**Calculated mean nearest-neighbour distance and density of crystals of space group R3m that contain oxygen**

For 14 crystals of space group R3m that contain oxygen, the mean nearest-neighbour distance and density were calculated with SevenNet-0, using SevenNet, and are collected in the following table. The mean atomic mass is listed for reference. It follows from the formula and is not a result of the calculations.

| crystal | mean nearest-neighbour distance (Å) | density (g/cm³) | mean atomic mass (u) |
|---|---|---|---|
| CsKZnS2O6 | 1.8744 | 3.7 | 36 |
| MgAl2O4 | 1.8807 | 3.5 | 20 |
| MgGa2O4 | 1.9570 | 5.1 | 33 |
| AlBiO3 | 1.9595 | 8.2 | 57 |
| NaFe4BiO8 | 2.0318 | 5.5 | 42 |
| NaNbO3 | 2.0383 | 4.2 | 33 |
| Zn3Sn2O5 | 2.0569 | 5.7 | 51 |
| KNaNb2O6 | 2.0663 | 4.3 | 34 |
| LiTiO2 | 2.0680 | 3.8 | 22 |
| KNbO3 | 2.0915 | 4.4 | 36 |
| K2TaNbO6 | 2.1105 | 5.6 | 45 |
| KLiBi2O6 | 2.1563 | 5.9 | 56 |
| Sr2ZrHfO6 | 2.1986 | 6.2 | 54 |
| AlAgSeO | 2.3569 | 5.0 | 57 |

- The density ranges from 3.5 g/cm³ for MgAl2O4 to 8.2 g/cm³ for AlBiO3.
- Where the mean atomic mass is higher, the density is mostly higher too.
- An exception is seen with AlAgSeO and Zn3Sn2O5: AlAgSeO has the higher mean atomic mass (57 u against 51 u), yet its density (5.0 g/cm³) is lower than that of Zn3Sn2O5 (5.7 g/cm³).
- The atoms of AlAgSeO occupy more room than those of Zn3Sn2O5 (19.1 Å³ against 15.0 Å³ per atom). As density is the mean atomic mass over the volume per atom, this is why AlAgSeO is the less dense crystal even though its atoms are heavier.
- The mean density is 6.5 g/cm³ among the 3 crystals that contain bismuth and 4.7 g/cm³ among the others.